In this experiment the ionisation energy and electron affinity of 8 single layers were computed with LDA, and CP2K 2026.2 was used for all runs. The table collects the results. The geometries come from a prior relaxation with r2SCAN+D3(BJ), a method other than the one used for the properties.

\begin{tabular}{lrr}
\hline
crystal & ionisation energy (eV) & electron affinity (eV) \\
\hline
MoTe4Br & 5.38 & 4.3 \\
ZrTi2Sn2Se10 & 5.73 & 5.6 \\
MoSeS & 5.70 & 4.1 \\
ZrSeS & 6.09 & 5.6 \\
GeP & 5.87 & 4.3 \\
ZrSn3Se8 & 6.13 & 6.0 \\
MnS2 & 5.87 & 5.2 \\
CuCl2 & 6.85 & 6.5 \\
\hline
\end{tabular}

No crystal here exceeds CuCl2 in electron affinity, which reaches 6.5 eV, and none falls below MoSeS, which comes to 4.1 eV. Crystals with a higher ionisation energy tend to have a larger electron affinity as well. GeP and ZrTi2Sn2Se10 go against this tendency: GeP has the higher ionisation energy (5.87 eV against 5.73 eV), yet its electron affinity is smaller, 4.3 eV against 5.6 eV. Close agreement in ionisation energy between ZrTi2Sn2Se10 and MoSeS, at 5.73 eV and 5.70 eV, is not matched in electron affinity, which comes to 5.6 eV and 4.1 eV respectively.